## Films that contain gallium: surface energy, electron affinity, ionisation energy and mean nearest-neighbour distance

For this exercise I calculated the surface energy, electron affinity, ionisation energy and mean nearest-neighbour distance of 11 films that contain gallium with PBEsol, running the unnamed code, and collected the results in the table below.

| crystal | crystal structure | film | surface energy (J/m²) | electron affinity (eV) | ionisation energy (eV) | mean nearest-neighbour distance (Å) |
|---|---|---|---|---|---|---|
| AlGa2In2As5(11-20) | R3m | 6.2 Å | 0.646 | 4.77 | 5.1 | 2.480 |
| GaAlAs2(11-20) | R3m | 18.0 Å | 0.770 | 4.31 | 5.1 | 2.442 |
| GaCdSbSe(11-20) | R3m | 19.4 Å | 0.422 | 4.23 | 4.9 | 2.541 |
| Ga2InAs3(100) | Imm2 | 10.2 Å | 0.619 | 4.17 | 4.9 | 2.470 |
| GaIn2AsP2(010) | Cc | 12.3 Å | 0.667 | 4.13 | 5.1 | 2.429 |
| AlGa4As5(11-20) | R3m | 8.0 Å | 0.706 | 4.12 | 5.1 | 2.434 |
| AlGaInSb3(100) | Imm2 | 8.9 Å | 0.515 | 4.02 | 4.6 | 2.681 |
| Al3GaO6(11-20) | R-3 | 4.9 Å | 1.541 | 3.99 | 7.4 | 1.784 |
| Ga3In2As5(11-20) | R3m | 8.2 Å | 0.562 | 3.97 | 5.0 | 2.475 |
| Al4GaSbAs4(11-20) | R3m | 4.1 Å | 0.599 | 3.78 | 5.4 | 2.421 |
| AlGaAg2As2I2(100) | C2 | 6.1 Å | 0.295 | 3.67 | 4.8 | 2.523 |

In most cases, the crystals whose ionisation energy is higher are those whose mean nearest-neighbour distance is smaller. Among the exceptions I count AlGa2In2As5(11-20) and Ga2InAs3(100). Here the crystal with the higher ionisation energy, AlGa2In2As5(11-20) (5.1 eV against 4.9 eV), has the larger mean nearest-neighbour distance (2.480 Å against 2.470 Å). No crystal in the table has an ionisation energy above that of Al3GaO6(11-20) (7.4 eV) or below that of AlGaInSb3(100) (4.6 eV).